The mean nearest-neighbour distance and formation energy given here for 14 crystals of space group P3m1 are results of r2SCAN calculations carried out with VASP.

| crystal | mean nearest-neighbour distance (Å) | formation energy (eV/atom) |
|---|---|---|
| HgCdTe2 | 2.8424 | −0.3707 |
| Lu2Au2GeSn | 2.7836 | −0.8051 |
| ZrTi3Re8 | 2.6877 | −0.3057 |
| ZrHfSnS6 | 2.6455 | −1.0065 |
| MgHg3Te2S2 | 2.6265 | −0.4889 |
| Ni2Cu3Pd4Sn3 | 2.5837 | −0.2060 |
| Cd2PCl | 2.5437 | −0.4819 |
| MgZnSe2 | 2.4856 | −1.1402 |
| ZrNb5CN5 | 2.2039 | −1.2932 |
| MgMoN2 | 2.1154 | −0.7057 |
| Al2PN | 2.0219 | −0.8439 |
| Al3In3PN5 | 2.0078 | −0.6371 |
| MgZn4O5 | 1.9727 | −1.9154 |
| GaInBN3 | 1.7755 | −0.1789 |

Among the crystals listed, the formation energy is highest for GaInBN3 at −0.1789 eV/atom and lowest for MgZn4O5 at −1.9154 eV/atom. For these crystals, the formation energy shows no clear dependence on the mean nearest-neighbour distance. The mean nearest-neighbour distance of Al3In3PN5 (2.0078 Å) is close to that of MgZn4O5 (1.9727 Å), while the formation energy differs markedly: −0.6371 eV/atom against −1.9154 eV/atom.